A table of ionisation energy and band gap for films with (010) faces that contain tin

We report the ionisation energy and band gap of 12 films with (010) faces that contain tin, calculated at the PBE level with GPAW.

```
crystal           crystal structure                    film  ionisation energy (eV)  band gap (eV)
SiSn(010)                      Amm2        10.7 Å, H-capped                    4.15           0.15
Si2Ge3Sn(010)                  Imm2        18.4 Å, H-capped                    4.20           0.41
SnPbTe2(010)                   C2/m                   9.2 Å                    4.37           0.70
GeSn(010)                    P2_1/m         6.6 Å, H-capped                    4.66           0.84
Si3Ge3Sn2C2(010)                 Cm                   3.8 Å                    4.76           0.80
GeSnS2(010)                      Cm                   4.0 Å                    4.91           1.27
Ge4SnTe4S(010)                   Cm                   6.3 Å                    4.91           0.67
Si3GeSn2(010)                    Cm         4.1 Å, H-capped                    4.98           1.81
Ge2SnN4(010)                 P2_1/m                   6.4 Å                    6.00           0.59
SnSiO4(010)                       –  10 Å, O at the surface                    6.99           1.25
SnO2(010)                      Pbcn                  11.7 Å                    7.24           0.97
HfSnO4(010)                    Cmmm                   6.9 Å                    7.52           2.60
```

Among all entries, HfSnO4(010) has the largest band gap at 2.60 eV, while SiSn(010) has the smallest at 0.15 eV. In general, ionisation energy and band gap rise together in this set. This does not hold for Ge2SnN4(010) and GeSn(010): Ge2SnN4(010) has the higher ionisation energy (6.00 eV against 4.66 eV), but its band gap is smaller (0.59 eV against 0.84 eV). For Ge4SnTe4S(010) and Si3GeSn2(010), the ionisation energies almost coincide at 4.91 eV and 4.98 eV, while the band gaps are 0.67 eV and 1.81 eV.